The values of electron affinity, surface energy and ionisation energy in the table come from PBEsol calculations in Quantum ESPRESSO on 12 films that contain sulfur.

| crystal | crystal structure | film | electron affinity (eV) | surface energy (J/m²) | ionisation energy (eV) |
|---|---|---|---|---|---|
| La2FeS2O2(010) | C2/m | 7.8 Å | 2.7 | 0.9 | 2.80 |
| Na2CdSnS4(001) | I-42m | 9.9 Å | 5.7 | 0.8 | 6.13 |
| CrAgS2(11-20) | R3m | 6.9 Å | 4.8 | 0.7 | 4.84 |
| TiSnS4(110) | Imma | 5.0 Å | 5.3 | 0.4 | 6.02 |
| Ta2S5(010) | Pmmn | 7.5 Å | 5.3 | 0.6 | 5.38 |
| Ge2TeS(010) | Cm | 17.9 Å | 4.1 | 0.3 | 4.68 |
| Cd4As2S(11-20) | P3m1 | 6.7 Å | 4.2 | 0.3 | 5.21 |
| In2SeS(100) | Pmn2_1 | 4.0 Å | 4.3 | 0.2 | 5.49 |
| CuBS2(110) | I-42d | 5.3 Å | 4.6 | 0.5 | 5.65 |
| Al2CS(11-20) | P3m1 | 6.9 Å | 3.4 | 1.2 | 4.95 |
| Pb3SeS2(10-10) | P-3m1 | 14.6 Å | 4.1 | 0.5 | 4.76 |
| TiCu4S4(001) | I-42m | 10.5 Å | 4.8 | 0.3 | 5.62 |

- Na2CdSnS4(001) shows the largest electron affinity in the table (5.7 eV), while La2FeS2O2(010) shows the smallest (2.7 eV).
- Crystals with a larger electron affinity mostly have a higher ionisation energy as well.
- An exception is Ta2S5(010), whose electron affinity of 5.3 eV is larger than that of CuBS2(110) (4.6 eV), while its ionisation energy, 5.38 eV, is lower than that of CuBS2(110), 5.65 eV.